# Overview of minimum direct gap, ionisation energy and mean nearest-neighbour distance in films with (101) faces

This table collects calculated minimum direct gap, ionisation energy and mean nearest-neighbour distance for 13 films with (101) faces. The calculations used HSE06 and were carried out in the unnamed code.

<table>
<tr><th>crystal</th><th>crystal structure</th><th>film</th><th>minimum direct gap (eV)</th><th>ionisation energy (eV)</th><th>mean nearest-neighbour distance (Å)</th></tr>
<tr><td>SrAlGaSe4(101)</td><td>P4/nbm</td><td>12.0 Å</td><td>2.878</td><td>6.4</td><td>2.465</td></tr>
<tr><td>HfO2(101)</td><td>P4_2/nmc</td><td>8.8 Å</td><td>6.115</td><td>7.7</td><td>2.068</td></tr>
<tr><td>ScVO4(101)</td><td>I4_1/a</td><td>8.8 Å</td><td>4.493</td><td>7.5</td><td>1.760</td></tr>
<tr><td>SiO2(101)</td><td>P4_12_12</td><td>8.2 Å</td><td>7.120</td><td>9.7</td><td>1.620</td></tr>
<tr><td>SrB2C2(101)</td><td>I4/mcm</td><td>8.9 Å</td><td>1.091</td><td>4.0</td><td>1.732</td></tr>
<tr><td>CaMoO4(101)</td><td>I4_1/a</td><td>14.2 Å</td><td>5.227</td><td>7.3</td><td>1.860</td></tr>
<tr><td>TiO2(101)</td><td>I4_1/amd</td><td>10.5 Å</td><td>4.648</td><td>8.5</td><td>1.854</td></tr>
<tr><td>Sr3Al2O6(101)</td><td>I4/mmm</td><td>7.4 Å</td><td>4.417</td><td>5.5</td><td>2.012</td></tr>
<tr><td>BeO(101)</td><td>P4_2/mnm</td><td>4.6 Å</td><td>6.923</td><td>8.3</td><td>1.515</td></tr>
<tr><td>Ba3Lu2O6(101)</td><td>I4/mmm</td><td>8.4 Å</td><td>3.901</td><td>5.0</td><td>2.245</td></tr>
<tr><td>BiVO4(101)</td><td>I4_1/a</td><td>4.7 Å</td><td>4.604</td><td>7.6</td><td>1.759</td></tr>
<tr><td>CaWO4(101)</td><td>I4_1/a</td><td>14.2 Å</td><td>5.919</td><td>7.3</td><td>1.875</td></tr>
<tr><td>LaNbO4(101)</td><td>I4_1/a</td><td>14.6 Å</td><td>5.412</td><td>6.3</td><td>1.942</td></tr>
</table>

Of the crystals in the table, SiO2(101) has the highest ionisation energy, at 9.7 eV, and SrB2C2(101) has the lowest ionisation energy, at 4.0 eV. There is a positive tendency: where the minimum direct gap is larger, the ionisation energy is usually higher. Compare LaNbO4(101) and ScVO4(101): the minimum direct gap is 5.412 eV for LaNbO4(101) and 4.493 eV for ScVO4(101), so LaNbO4(101) has the larger minimum direct gap. Its ionisation energy is nevertheless lower, at 6.3 eV against 7.5 eV. Splitting the table, the 3 crystals that contain strontium give a mean ionisation energy of 5.3 eV and the others a mean of 7.5 eV.